### Computed mean nearest-neighbour distance and bulk modulus for a set of crystals of space group Cm

The table below gives the mean nearest-neighbour distance and bulk modulus of 16 crystals of space group Cm, as calculated with PBEsol in the unnamed plane-wave code.

```
crystal        mean nearest-neighbour distance (Å)  bulk modulus (GPa)
Na4Mg4Sb3P                                  2.7940               20.79
Sn4Se5S3                                    2.6346               37.00
In3Sn                                       2.8567               39.22
Mg4BeCdTe6                                  2.6386               39.92
ZnSnTe2                                     2.8005               45.59
Al2InBi2As                                  2.5977               47.19
Zn2Cd4Te3Se3                                2.5629               48.65
Sn3Pb3TeSe2S3                               2.8974               50.97
Mg2Zn4Te3S3                                 2.4337               53.38
In3SbAsP                                    2.6100               53.68
CdCu2PbTeS3                                 2.3803               61.79
Al6As5P                                     2.4278               74.55
AlIn5As2N4                                  2.1456               95.72
Sc2SiGeO7                                   1.7522              147.58
Mg2Zr3TiO10                                 1.9796              152.78
Mg2ZrTi3O10                                 1.9145              164.07
```

- At the upper end of the range in mean nearest-neighbour distance stands Sn3Pb3TeSe2S3, with 2.8974 Å. At the lower end stands Sc2SiGeO7, with 1.7522 Å.
- As a rule, the bulk modulus and the mean nearest-neighbour distance move in opposite directions in this table, although individual crystals may depart from this.
- Compare Sn3Pb3TeSe2S3 and Sn4Se5S3: the bulk modulus is higher for Sn3Pb3TeSe2S3 (50.97 GPa against 37.00 GPa), whereas the mean nearest-neighbour distance of Sn3Pb3TeSe2S3 is larger (2.8974 Å against 2.6346 Å). This does not follow the tendency.